## Calculated density of states near the Fermi level and Fermi velocity for crystals that contain ruthenium

Here we have 12 crystals that contain ruthenium, and the table gives their density of states near the Fermi level and Fermi velocity as we calculate them with LDA in GPAW. We don't relax the structures in these runs. That step uses PBEsol, a different method, and happens first. One column is not a calculated result: the mean atomic mass, which we read off the formula.

| crystal | structure | DOS within 0.2 eV of the Fermi level (states/eV per atom) | mean atomic mass (u) | mean Fermi velocity (×10⁵ m/s) |
|---|---|---|---|---|
| RhRu | R-3m | 1.0 | 102 | 6.27 |
| AlRu | CsCl type | 0.8 | 64 | 5.58 |
| NiRuSi2 | P4/mmm | 0.3 | 54 | 4.80 |
| Al2NiRu | Heusler | 0.4 | 53 | 4.54 |
| NiRuGe2 | P4/mmm | 0.5 | 76 | 4.22 |
| NiRu | R-3m | 1.3 | 80 | 3.73 |
| NiRuGe2 | Heusler | 0.9 | 76 | 3.70 |
| CoNiRu2 | P3m1 | 1.2 | 80 | 3.04 |
| V2MnRu | P4/mmm | 0.8 | 64 | 2.99 |
| NiPt2Ru | Heusler | 1.4 | 137 | 2.52 |
| VRuSi | half-Heusler | 1.5 | 60 | 2.29 |
| Co2CuRu | C2/m | 1.5 | 71 | 2.11 |

When the Fermi velocity goes up, the density of states near the Fermi level mostly goes down. Take RhRu and NiRuGe2 (P4/mmm). The Fermi velocity of RhRu is higher, 6.27 ×10⁵ m/s against 4.22 ×10⁵ m/s, but its density of states near the Fermi level, 1.0 states/eV per atom, is higher than that of NiRuGe2 (P4/mmm), 0.5 states/eV per atom.